# Worked example: the electron affinity, minimum direct gap and mean nearest-neighbour distance of films with (001) faces

In this example we consider 12 films with (001) faces. For each of them the electron affinity, minimum direct gap and mean nearest-neighbour distance were calculated at the PBEsol level using GPAW, and the results are collected in the following table.

<table>
<tr><th>crystal</th><th>crystal structure</th><th>film</th><th>electron affinity (eV)</th><th>minimum direct gap (eV)</th><th>mean nearest-neighbour distance (Å)</th></tr>
<tr><td>KCl(001)</td><td>rock salt</td><td>15.6 Å</td><td>1.2</td><td>5.05</td><td>3.101</td></tr>
<tr><td>MgZr2O5(001)</td><td>Cmcm</td><td>10.4 Å</td><td>1.6</td><td>3.95</td><td>1.962</td></tr>
<tr><td>RbBSe3(001)</td><td>P2_1/c</td><td>8.9 Å</td><td>3.0</td><td>1.67</td><td>2.295</td></tr>
<tr><td>CaZnF4(001)</td><td>I4_1/a</td><td>11.0 Å</td><td>3.3</td><td>5.02</td><td>1.979</td></tr>
<tr><td>ZnP2(001)</td><td>P4_32_12</td><td>18.4 Å</td><td>3.7</td><td>1.66</td><td>2.226</td></tr>
<tr><td>TiO2(001)</td><td>Pnma</td><td>18.0 Å</td><td>4.0</td><td>2.80</td><td>1.833</td></tr>
<tr><td>InS(001)</td><td>Pnnm</td><td>3.9 Å</td><td>4.2</td><td>1.51</td><td>2.520</td></tr>
<tr><td>TiGe2O6(001)</td><td>C2/c</td><td>10.5 Å</td><td>4.6</td><td>2.76</td><td>1.784</td></tr>
<tr><td>Os3Se4S2(001)</td><td>–</td><td>9 Å, S at the surface</td><td>4.7</td><td>0.26</td><td>2.362</td></tr>
<tr><td>MgZn2O3(001)</td><td>Immm</td><td>18.0 Å</td><td>4.8</td><td>0.96</td><td>2.086</td></tr>
<tr><td>Te11Se(001)</td><td>C2</td><td>5.9 Å</td><td>4.9</td><td>0.87</td><td>2.920</td></tr>
<tr><td>TaCuS3(001)</td><td>Pnma</td><td>11.7 Å</td><td>5.2</td><td>0.35</td><td>2.264</td></tr>
</table>

Broadly speaking, the electron affinity decreases as the minimum direct gap increases in this set, so that a larger minimum direct gap generally means a smaller electron affinity. The tendency does not hold for every pair. Compare TiO2(001) and RbBSe3(001): TiO2(001) has the larger minimum direct gap (2.80 eV against 1.67 eV), while its electron affinity is larger (4.0 eV against 3.0 eV). One more exception can be observed. Here TiGe2O6(001) shows a larger minimum direct gap than ZnP2(001), with 2.76 eV against 1.66 eV, while the electron affinity of TiGe2O6(001) (4.6 eV) is larger than that of ZnP2(001) (3.7 eV). Averaged over the 3 crystals that contain sulfur, the minimum direct gap comes to 0.71 eV, compared with 2.75 eV for the others. Of the crystals in the table, KCl(001) has the largest minimum direct gap, 5.05 eV, and Os3Se4S2(001) has the smallest, 0.26 eV. Although KCl(001) and CaZnF4(001) have almost equal minimum direct gap, 5.05 eV and 5.02 eV, their values of electron affinity are clearly different, 1.2 eV and 3.3 eV.